Here we look at 12 crystals that contain niobium. Their mean nearest-neighbour distance, density and formation energy, as listed below, are results of calculations with PBE+D3(BJ), performed in GPAW 26.7.0. The column of mean atomic masses requires no calculation of this kind, since it is determined by the formula alone.

```
crystal            mean atomic mass (u)  mean nearest-neighbour distance (Å)  density (g/cm³)  formation energy (eV/atom)
NbS2Cl2 (C2/m)                    45.59                                 2.33            3.593                     -1.1770
HfNb3S8 (P-3m1)                   59.47                                 2.48            5.213                     -1.2653
TaNb3S8 (P2/m)                    59.68                                 2.46            5.239                     -1.1517
TaNb3S8 (R3m)                     59.68                                 2.46            5.339                     -1.1868
ZrHfNbS6 (Cm)                     61.66                                 2.50            5.037                     -1.4821
NbReSeS3 (P3m1)                   75.71                                 2.44            6.834                     -0.7194
NbWSe4 (C2/m)                     98.77                                 2.55            8.056                     -0.7038
NbReSe4 (P-6m2)                   99.17                                 2.55            8.201                     -0.5065
NbPtSe4 (C2/m)                   100.64                                 2.56            7.864                     -0.4462
NbAlBi2Cl2 (P2/m)                101.46                                 2.66            6.881                     -0.3464
NbBiSe4 (Pmn2_1)                 102.96                                 2.61            6.699                     -0.4844
NbSbTe4 (Pmn2_1)                 120.84                                 2.87            7.354                     -0.1427
```

Among these crystals, the mean nearest-neighbour distance is largest for NbSbTe4 and smallest for NbS2Cl2, with values of 2.87 Å and 2.33 Å respectively. There is a general tendency for the mean atomic mass to be higher where the mean nearest-neighbour distance is larger. Not every crystal fits this picture. For HfNb3S8 the mean nearest-neighbour distance is 2.48 Å, which is larger than the 2.44 Å of NbReSeS3, but for NbReSeS3 the mean atomic mass is 75.71 u, and that of HfNb3S8, 59.47 u, is lower.